The minimum optical phonon frequency, bulk modulus and maximum zone-centre phonon frequency without LO shift of crystals of space group Pm as calculated

Using SevenNet with SevenNet-l3i5, the minimum optical phonon frequency, bulk modulus and maximum zone-centre phonon frequency without LO shift were calculated for 14 crystals of space group Pm, and the table below presents them side by side.

| crystal | min. optical phonon at Γ (cm⁻¹) | bulk modulus (GPa) | max. phonon at Γ, no LO shift (cm⁻¹) |
|---|---|---|---|
| AlGaSb2N4 | 36 | 74.8 | 720.32 |
| Al2Ga3InN6 | 99 | 163.1 | 719.30 |
| MgHg3O4 | 24 | 90.0 | 468.63 |
| TiNi2IrSi4 | 96 | 152.9 | 444.57 |
| CoPtIr2Si4 | 51 | 168.6 | 414.47 |
| NiPd2RuSi4 | 78 | 167.6 | 393.12 |
| Ni3RuSi3Ge | 127 | 177.8 | 392.97 |
| Hf2NiPtSi4 | 85 | 100.7 | 388.35 |
| NbSi2Ge4Pb | 37 | 58.9 | 354.21 |
| Ni7PdSiGe7 | 61 | 141.0 | 331.21 |
| Pd4Si3Ge | 60 | 145.6 | 329.38 |
| MgZn7Te8 | 32 | 42.7 | 254.45 |
| Pd3PtGe2Sn2 | 59 | 107.8 | 185.92 |
| Ag2PdSn | 45 | 94.9 | 153.33 |

Ni3RuSi3Ge stands out with a bulk modulus of 177.8 GPa, the highest in the table, while the bulk modulus of MgZn7Te8, at 42.7 GPa, is the lowest. A general trend links the two properties, in that a higher bulk modulus usually comes with a higher minimum optical phonon frequency. A counterexample is provided by CoPtIr2Si4, whose bulk modulus of 168.6 GPa is higher than the 100.7 GPa of Hf2NiPtSi4, while its minimum optical phonon frequency (51 cm⁻¹) is nevertheless lower than the 85 cm⁻¹ of Hf2NiPtSi4. A mean bulk modulus of 139.1 GPa is found for the 8 crystals that contain silicon, against 95.5 GPa for all the rest.